**Crystals that contain tin, effective electron mass and minimum direct gap**

For 7 crystals that contain tin I ran PBE+D3(BJ) calculations in CP2K to get the effective electron mass and minimum direct gap. The values are in the table.

\begin{tabular}{lrr}
\hline
crystal & electron mass (mₑ) & minimum direct gap (eV) \\
\hline
Si2Ge3SnN8 (Pm) & 0.308 & 2.226 \\
Mg2SnSe3 (Immm) & 0.294 & 1.072 \\
SiGeSn2O8 (Cmm2) & 0.200 & 1.005 \\
Sn5Se2S8 (P-3m1) & 0.451 & 1.179 \\
Sn3Se2S4 (P3m1) & 0.334 & 1.151 \\
ZnSn5O6 (Pmm2) & 0.482 & 1.631 \\
ZnSn7O8 (Cm) & 0.273 & 0.949 \\
\hline
\end{tabular}

I see a tendency for the effective electron mass to be larger where the minimum direct gap is larger. One exception is Si2Ge3SnN8: its minimum direct gap is larger than that of Sn5Se2S8 (2.226 eV against 1.179 eV), yet its effective electron mass is smaller (0.308 mₑ against 0.451 mₑ). The effective electron mass runs from 0.200 mₑ for SiGeSn2O8 up to 0.482 mₑ for ZnSn5O6.